## Lattice parameter a, minimum optical phonon frequency and band gap for crystals of space group P3m1 that contain sulfur

We calculated the lattice parameter a, minimum optical phonon frequency and band gap of 8 crystals of space group P3m1 that contain sulfur. The method was LDA, and the program was VASP 6.6.1. The results are in the table.

| crystal | a (Å) | min. optical phonon at Γ (cm⁻¹) | band gap (eV) |
|---|---|---|---|
| CaZnSeS | 4.0574 | -30.83 | 1.76 |
| Hg2SeS | 4.2114 | 18.90 | 0.00 |
| Mg3TeS2 | 4.1284 | 43.13 | 1.20 |
| Mg2TeS | 4.2393 | 60.30 | 1.42 |
| In2CS | 3.7567 | 64.31 | 0.00 |
| Ga2CS | 3.4350 | 99.94 | 1.08 |
| HfSeS | 3.6135 | 110.06 | 0.31 |
| Al2CS | 3.4108 | 145.82 | 1.56 |

Lattice parameter a and minimum optical phonon frequency tended to move in opposite directions. A larger lattice parameter a usually came with a lower minimum optical phonon frequency. The tendency failed for Mg2TeS and CaZnSeS. Mg2TeS had a larger lattice parameter a (4.2393 Å against 4.0574 Å). But its minimum optical phonon frequency of 60.30 cm⁻¹ was higher than the -30.83 cm⁻¹ of CaZnSeS. In Al2CS 145.82 cm⁻¹, Ga2CS 99.94 cm⁻¹, In2CS 64.31 cm⁻¹, one element moved down its group. The minimum optical phonon frequency fell without a break. Some frequencies in the table were negative. By convention, these marked imaginary modes. Such modes showed that this form of the structure was not stable.